# Formation energy and density of crystals that contain niobium

Using LDA in the unnamed plane-wave code, we obtained the formation energy and density of 11 crystals that contain niobium. The table shows them. The column for mean atomic mass is derived from the formula rather than calculated.

| crystal | structure | formation energy (eV/atom) | density (g/cm³) | mean atomic mass (u) |
|---|---|---|---|---|
| LaScTaNbO8 | C2 | -3.446 | 6.843 | 48.8 |
| LaNb2AlO8 | C2 | -3.157 | 5.363 | 40.0 |
| ZrNb3O8 | Cmmm | -3.050 | 5.878 | 41.5 |
| TiTaNbVO8 | Cm | -2.978 | 5.621 | 41.7 |
| TiNbV2O8 | Imm2 | -2.939 | 5.084 | 30.9 |
| TaNb3O10 | Pm | -2.890 | 4.410 | 44.3 |
| NbO2 | Pa-3 | -2.709 | 6.657 | 41.6 |
| NbN | NiAs type | -1.385 | 8.497 | 53.5 |
| NbWCN | Fdd2 | -0.790 | 12.171 | 75.7 |
| NbV2B3 | I4/mmm | -0.434 | 6.142 | 37.9 |
| Nb4Te3 | R-3m | 0.052 | 8.894 | 107.8 |

A trend links the two properties. When the mean atomic mass is higher, the density is usually higher as well. Compare TaNb3O10 with NbV2B3. The mean atomic mass of TaNb3O10 is higher, at 44.3 u against 37.9 u. But its density is lower, at 4.410 g/cm³ against 6.142 g/cm³. Although the atoms of TaNb3O10 are heavier on average, TaNb3O10 has the lower density. Its atoms occupy more space, 16.67 Å³ against 10.24 Å³ for NbV2B3. This fully explains the difference. The results do not establish that all these crystals can be prepared. A number of them are known only in theory.